We calculated the formation energies of 13 crystals that contain germanium. The method was PBEsol. The calculations ran in GPAW 26.7.0. The mean atomic mass was not calculated. It is taken from the formula.

| crystal | mean atomic mass (u) | formation energy (eV/atom) |
|---|---|---|
| Ta3NbGe4Bi2Sb2 (I4mm) | 132 | -0.1947 |
| HfPdGe (half-Heusler) | 119 | -0.7667 |
| GePb6C5 (Pmm2) | 115 | 1.2981 |
| Ge3Pb (R3m) | 106 | 0.1857 |
| ZnGeTe3 (Pm) | 104 | -0.0562 |
| CaRh2Ge2 (I4/mmm) | 78 | -0.8256 |
| Ge2SnSeS2 (Imm2) | 68 | -0.3159 |
| FeCo2Ge (Heusler) | 62 | -0.1854 |
| SiGe2 (C2/c) | 58 | 0.0122 |
| Ba2GeSnO6 (P4/mmm) | 56 | -2.2510 |
| Si5Ge5SnC (Cm) | 53 | 0.1233 |
| ZrGe3O8 (Pmmm) | 36 | -2.1077 |
| Si5GeC4 (P3m1) | 26 | -0.0017 |

There is no clear link between the formation energy and the mean atomic mass in this set. The mean formation energy is 0.4732 eV/atom for the 3 crystals that contain carbon. It is -0.6505 eV/atom for the others.